### Table of net spin moments per atom for crystals that contain oxygen

Below are calculated net spin moments per atom for 15 crystals that contain oxygen. Method: PBEsol, program: SIESTA. The crystal structures were relaxed with PBE beforehand. Mean atomic mass is listed for reference. It follows from the formula.

```
crystal                    net moment per atom (μB)  mean atomic mass (u)
SrRu2PbO6 (Imm2)                               0.34                    59
SrRu2PbO6 (Pmma)                               0.34                    59
LaMnO3 (cubic perovskite)                      0.73                    48
LaVO3 (Pnma)                                   0.40                    48
TaV2MoO6 (R3)                                  0.32                    47
Sr3Fe2CuO6 (P4/mmm)                            0.56                    45
HfTi2RuO8 (P2)                                 0.17                    42
Sr2VMnO6 (P4/mmm)                              0.30                    38
MgZn4CuO6 (P3m1)                               0.00                    37
TiZnNiO4 (Imma)                                0.29                    34
MgCuO2 (Cm)                                    0.03                    30
ScFeO3 (R-3)                                   0.00                    30
LiScMn2O4 (Pmmm)                               0.00                    28
Mg2CuO3 (Immm)                                 0.11                    27
Li2MnFeO4 (P2)                                 0.00                    24
```

Averaged over the 3 crystals that contain magnesium, the net spin moment per atom is 0.05 μB. For the rest it is 0.29 μB. On the whole, mean atomic mass goes up with net spin moment per atom: where the net spin moment per atom is larger, the mean atomic mass tends to be higher too. Compare Mg2CuO3 and MgZn4CuO6: Mg2CuO3 has a net spin moment per atom of 0.11 μB and MgZn4CuO6 one of 0.00 μB, so Mg2CuO3 has the larger net spin moment per atom. Its mean atomic mass is lower, though: 27 u for Mg2CuO3, 37 u for MgZn4CuO6. Sr3Fe2CuO6 and SrRu2PbO6 (Imm2) are another exception: Sr3Fe2CuO6 has the larger net spin moment per atom (0.56 μB against 0.34 μB), yet its mean atomic mass is lower (45 u against 59 u).